**Comparison of longitudinal speed of sound, transverse speed of sound and Fermi velocity across crystals of two elements**

The table below lists the longitudinal speed of sound, transverse speed of sound and Fermi velocity of 12 crystals of two elements, as calculated with PBE+D3(BJ) in CP2K.

```
crystal    structure  longitudinal speed of sound (km/s)  transverse speed of sound (km/s)  mean Fermi velocity (×10⁵ m/s)
LiPb       CsCl type                               2.588                               1.3                          14.689
SrAu2         P6/mmm                               2.833                               1.4                           8.206
InSn       NiAs type                               2.847                               1.1                          10.265
AuSn       NiAs type                               3.170                               1.4                          11.368
Ge3Pb           P3m1                               3.437                               2.0                           4.391
AgS      zinc blende                               3.665                               0.6                           4.754
Li3Ag         I4/mmm                               3.711                               1.9                           8.090
InAs       rock salt                               3.962                               2.0                           8.375
BaSi2         P6/mmm                               4.382                               2.2                           5.637
SnP        rock salt                               4.896                               2.8                          14.076
AlAs       NiAs type                               5.527                               2.9                           6.744
AlP        rock salt                               7.756                               4.3                           6.460
```

A tendency can be seen in the table: where the longitudinal speed of sound is higher, the transverse speed of sound is usually higher too. Exceptions do occur. For AgS, a longitudinal speed of sound of 3.665 km/s is found together with a transverse speed of sound of 0.6 km/s, and for SrAu2, a longitudinal speed of sound of 2.833 km/s together with a transverse speed of sound of 1.4 km/s. Thus AgS has the higher longitudinal speed of sound, but its transverse speed of sound is lower. Of the crystals listed, AlP has the highest transverse speed of sound (4.3 km/s), while AgS has the lowest transverse speed of sound (0.6 km/s).